### A computational survey of volume per atom, refractive index, Poisson's ratio and longitudinal speed of sound in crystals that contain sodium

Using Quantum ESPRESSO at the PBE level, we have calculated the volume per atom, refractive index, Poisson's ratio and longitudinal speed of sound of 14 crystals that contain sodium. The results are collected in the table below. Whether all of these crystals can actually be prepared is not addressed by calculations of this type, and several exist only in theory.

```
crystal          structure  volume per atom (Å³)  long-wavelength refractive index  Poisson's ratio  longitudinal speed of sound (km/s)
NaLi3H4               Pmmm                   9.7                              1.96             0.13                               8.446
NaH              rock salt                  14.1                              1.77             0.18                               5.904
KNaNbSbO6            F-43m                  12.7                              2.19             0.23                               7.967
Na2S          antifluorite                  23.6                              1.87             0.24                               5.337
NaLiSi2Ge2N6            Cm                  11.3                              2.15             0.24                               8.402
NaCl             rock salt                  23.2                              1.58             0.25                               4.509
NaSiGeN3                Cm                  11.7                              2.15             0.25                               8.551
Na2BrCl             P4/mmm                  25.5                              1.63             0.25                               3.791
NaBr             rock salt                  27.5                              1.68             0.26                               3.332
Na4HI3               Pm-3m                  32.0                              1.82             0.26                               2.970
K3NaTe2              P-4m2                  42.9                              1.92             0.32                               2.979
NaBeAs        half-Heusler                  16.7                              3.16             0.32                               4.985
NaLiPtH4             I-4m2                  11.6                              1.97             0.33                               2.958
NaHF2                 R-3m                  12.6                              1.30             0.34                               4.746
```

A higher longitudinal speed of sound is, for the most part, accompanied by a lower Poisson's ratio. Comparing NaHF2 with Na4HI3 illustrates a departure from the trend. With a longitudinal speed of sound of 4.746 km/s against 2.970 km/s, NaHF2 might be expected to follow the pattern, yet its Poisson's ratio of 0.34 is higher than the 0.26 found for Na4HI3. Another deviation concerns NaSiGeN3 and NaH. Although the longitudinal speed of sound of NaSiGeN3 is higher (8.551 km/s versus 5.904 km/s), its Poisson's ratio is higher (0.25 versus 0.18).